The table lists 19 point defects in crystals that contain iridium with their maximum shift of a host atom and defect formation energy. We calculated these values with SevenNet-0, using SevenNet.

\begin{tabular}{lrrrr}
\hline
crystal & crystal structure & defect & max. shift of a host atom (Å) & defect formation energy (eV) \\
\hline
Al6Co2Ni3Ir & I4/mmm & Al vacancy (14-fold site), cell of 23 atoms & 0.1 & 2.29 \\
Ga3Co2Ir & P4/mmm & Ir vacancy, cell of 23 atoms & 0.1 & 0.49 \\
IrO2 & rutile & H interstitial, cell of 25 atoms & 0.3 & -0.39 \\
IrBiO4 & C2/c & H interstitial, cell of 37 atoms & 0.5 & -0.91 \\
PtIrMo6 & Pm-3 & Mo vacancy, cell of 31 atoms & 0.1 & 1.98 \\
NiIr2Si6 & I4/mmm & Ni vacancy, cell of 35 atoms & 0.2 & 1.67 \\
IrRu3O8 & C2/m & O vacancy (site 3 of 3), cell of 23 atoms & 0.1 & 3.48 \\
Hf2IrRe & Heusler & O interstitial, cell of 33 atoms & 0.3 & -0.34 \\
VIr3 & I4/mmm & Ir-on-V antisite, cell of 32 atoms & 0.0 & 0.28 \\
MgIr2O4 & spinel & Mg vacancy, cell of 27 atoms & 0.4 & 1.89 \\
IrMo & R-3m & H interstitial, cell of 33 atoms & 0.1 & 0.61 \\
Sr3Ir2O7 & Ccce & O vacancy (site 1 of 3), cell of 47 atoms & 0.7 & 3.57 \\
CuPdIr2B2 & Cc & Cu-on-B antisite (next to 1 Cu, 4 Ir and 2 Pd), cell of 24 atoms & 0.3 & 2.26 \\
Li2IrReO6 & R-3 & Li vacancy, cell of 39 atoms & 0.1 & 2.71 \\
Al2Ir & P4/mmm & Ir vacancy, cell of 23 atoms & 0.1 & 2.16 \\
Ti2CoIr & P4/mmm & Co-on-Ti antisite, cell of 32 atoms & 0.2 & 0.89 \\
TiIrO4 & Cmmm & O vacancy (next to 2 Ir and 1 Ti), cell of 23 atoms & 0.3 & 2.69 \\
Ir & fcc & N interstitial, cell of 28 atoms & 0.2 & 2.14 \\
RhIrO4 & Cmmm & N interstitial, cell of 25 atoms & 1.0 & 3.47 \\
\hline
\end{tabular}

We find no clear trend between the maximum shift of a host atom and the defect formation energy. The defect formation energy reaches its maximum of 3.57 eV for the O vacancy in Sr3Ir2O7. Its minimum, -0.91 eV, belongs to the H interstitial in IrBiO4.

All defects are neutral, and their energies are given for exchange of atoms with the pure elements.